# Point defects in crystals that contain silicon: density of states near the Fermi level, substitution energy and distance to the site's neighbours

The table lists density of states near the Fermi level, substitution energy and distance to the site's neighbours for 11 point defects in crystals that contain silicon. All values were calculated with r2SCAN in VASP.

| crystal | crystal structure | defect | DOS within 0.4 eV of the Fermi level (states/eV per atom) | substitution energy (eV) | mean distance to neighbours (Å) |
|---|---|---|---|---|---|
| Si3C | P-4m2 | O-doped, cell of 32 atoms | 0.057 | −3.473 | 2.292 |
| Si2GeSnC2 | P3m1 | P-doped, cell of 24 atoms | 0.108 | −1.053 | 2.382 |
| Si7C | R3 | As-doped, cell of 32 atoms | 0.167 | −0.834 | 2.434 |
| Si3Ge3SnC | Pmm2 | Ga-doped, cell of 32 atoms | 0.135 | −0.772 | 2.468 |
| SiSn2C | P-4m2 | Ga-doped, cell of 32 atoms | 0.187 | −0.217 | 2.272 |
| WMoSi3Ge | P4mm | Nb-doped, cell of 24 atoms | 0.178 | 0.024 | 2.645 |
| LaRuSi | P4/nmm | Sb-doped, cell of 24 atoms | 0.627 | 0.277 | 2.667 |
| SrAg2Si2 | I4/mmm | Ba-doped, cell of 25 atoms | 0.302 | 0.283 | 3.407 |
| Ta2Si | I4/mcm | Pt-doped, cell of 24 atoms | 0.546 | 0.354 | 2.652 |
| Ni4Pd3SiGe4 | I4mm | Zn-doped, cell of 24 atoms | 0.436 | 0.778 | 2.627 |
| MoSiAs | P4/nmm | Sb-doped, cell of 24 atoms | 0.504 | 2.385 | 2.669 |

There is a tendency here. A higher substitution energy mostly means a larger distance to the site's neighbours. Zn-doped Ni4Pd3SiGe4 and Sb-doped LaRuSi are one exception. The substitution energy of Zn-doped Ni4Pd3SiGe4 is higher (0.778 eV against 0.277 eV). But its distance to the site's neighbours is smaller (2.627 Å against 2.667 Å).

Consider the 5 crystals that contain carbon. On average their distance to the site's neighbours is 2.370 Å. The remaining crystals average 2.778 Å. Ba-doped SrAg2Si2 has the largest distance to the site's neighbours, at 3.407 Å. Ga-doped SiSn2C has the smallest, at 2.272 Å. All defects here are neutral. The energies refer to exchanging atoms with the pure elements.